Crystals of four elements: maximum atomic spin moment and degree of spin polarisation near the Fermi level

The table lists maximum atomic spin moment and degree of spin polarisation near the Fermi level for 10 crystals of four elements, calculated with LDA in GPAW. Before these calculations, all structures were relaxed with rev-vdW-DF2. The mean atomic mass depends only on the formula of a crystal and is therefore not part of the calculated results.

```
crystal      structure  max. spin moment of an atom (μB)  mean atomic mass (u)  degree of spin polarisation (%)
MnNiSb2S6           C2                             2.060                 54.95                              6.9
Ti2Si3Sn2C3       P3m1                             0.245                 45.34                              7.7
InFeTeSe          P3m1                             2.227                 94.31                             45.4
ZrTiVS6           P3m1                             0.977                 42.49                             46.8
ZrVSnSe6          P3m1                             1.223                 81.63                             61.5
HfVPtSe6          P3m1                             1.250                 99.82                             65.5
VPtSe2S2          P3m1                             1.168                 78.01                             70.9
MnWSe2S2          P3m1                             1.256                 76.81                             81.5
VCuP2Se6            C2                             1.795                 65.03                             96.3
VAgP2Se6            C2                             1.764                 69.46                            100.0
```

The degree of spin polarisation near the Fermi level ranges from 6.9 % for MnNiSb2S6 to 100.0 % for VAgP2Se6. The mean atomic mass and the degree of spin polarisation near the Fermi level vary largely independently of one another across the table. The 7 crystals that contain selenium have a mean degree of spin polarisation near the Fermi level of 74.4 %, compared with 20.5 % for the others.